This table gives calculated values of the mean nearest-neighbour distance and surface energy for 8 films that contain platinum. All values come from PET-MAD-S 1.6 calculations run in UPET.

```
crystal,crystal structure,film,mean nearest-neighbour distance (Å),surface energy (J/m²)
PtGeSe(100),Pca2_1,9.0 Å,2.422,1.030
PtIrSi2(010),P2_1/m,7.2 Å,2.340,1.904
PtGe4(001),P4/nbm,9.7 Å,2.574,0.671
PtRh(11-20),R-3m,6.9 Å,2.625,2.323
PtSi(100),Pnma,8.4 Å,2.386,1.516
PtSbAs(001),P2_13,15.6 Å,2.542,1.021
K2PtC2(11-20),P-3m1,5.2 Å,2.006,0.336
PtSn4(001),Ccce,6.4 Å,2.637,0.619
```

The largest mean nearest-neighbour distance in the table belongs to PtSn4(001) and the smallest mean nearest-neighbour distance to K2PtC2(11-20). The surface energy and the mean nearest-neighbour distance vary here without any evident relation to each other.